Density of states near the Fermi level and defect formation energy for a set of gold vacancies in crystals that contain gold

VASP calculations at the PBEsol level gave the density of states near the Fermi level and defect formation energy of 10 gold vacancies in crystals that contain gold shown in the table.

\begin{tabular}{lrrrr}
\hline
crystal & crystal structure & defect & DOS within 0.4 eV of the Fermi level (states/eV per atom) & defect formation energy (eV) \\
\hline
Co3Au & Cu3Au type & Au vacancy, cell of 31 atoms & 1.191 & 2.8 \\
Ti3Au & Pm-3n & Au vacancy, cell of 31 atoms & 1.183 & 4.5 \\
Ca2AgAuSb4 & P-4m2 & Au vacancy, cell of 31 atoms & 0.507 & 1.0 \\
CoAu5Sn6 & P-3m1 & Au vacancy (site 3 of 3), cell of 35 atoms & 0.462 & 1.0 \\
CoAuSi2 & Pmn2\_1 & Au vacancy, cell of 31 atoms & 0.369 & 0.1 \\
Au3Pd & I4/mmm & Au vacancy (site 1 of 2), cell of 31 atoms & 0.353 & 1.1 \\
Cu2AuSn3 & P6\_3/mmc & Au vacancy, cell of 35 atoms & 0.350 & 1.1 \\
Ag2AuSn & P4/mmm & Au vacancy, cell of 31 atoms & 0.320 & 0.6 \\
CdAu & R-3m & Au vacancy, cell of 31 atoms & 0.296 & 0.5 \\
CaAu5 & F-43m & Au vacancy (16-fold site), cell of 23 atoms & 0.295 & 0.0 \\
\hline
\end{tabular}

A higher defect formation energy usually goes together with a higher density of states near the Fermi level in this table. One exception is the Au vacancy in Au3Pd. Its defect formation energy is higher than that of the Au vacancy in Ca2AgAuSb4 (1.1 eV against 1.0 eV), but its density of states near the Fermi level, 0.353 states/eV per atom, is lower than that of the Au vacancy in Ca2AgAuSb4, 0.507 states/eV per atom.

The energies listed are for neutral defects, where atoms are exchanged with the pure elements.